Computed values of change in volume per atom and distance to the site's neighbours for point defects in crystals that contain arsenic

Values of change in volume per atom and distance to the site's neighbours are given for 8 point defects in crystals that contain arsenic. All were obtained from PET-OMat-S calculations performed with UPET.

```
crystal	crystal structure	defect	change in volume (%)	mean distance to neighbours (Å)
ZrCuSiAs	P4/nmm	Sn-doped, cell of 32 atoms	1.44	2.7331
B3SbAs2	P3m1	Si-doped, cell of 24 atoms	-0.46	2.0722
NiRhAs	P4/nmm	25% Zn	-0.39	2.5145
BaZnCuAs2	I-4m2	Hf-doped, cell of 25 atoms	1.64	3.7930
Li2Mg3As2Se	P4/mmm	8.33% Sb	1.81	2.8644
Al2AsP	Pm	16.7% S	-0.15	2.4854
Al3AsP2	Imm2	11.1% S	-0.58	2.4815
TiAs	P6_3/mmc	Si-doped, cell of 32 atoms	-0.35	2.5041
```

Where the change in volume per atom is larger, the distance to the site's neighbours is mostly larger too. Contrary to this tendency, the distance to the site's neighbours of Al2AsP with 16.7% S (2.4854 Å) is smaller than that of NiRhAs with 25% Zn (2.5145 Å), even though the change in volume per atom of Al2AsP with 16.7% S (-0.15 %) is larger than that of NiRhAs with 25% Zn (-0.39 %). Hf-doped BaZnCuAs2 has the largest distance to the site's neighbours in the table, 3.7930 Å. The smallest value, 2.0722 Å, belongs to Si-doped B3SbAs2.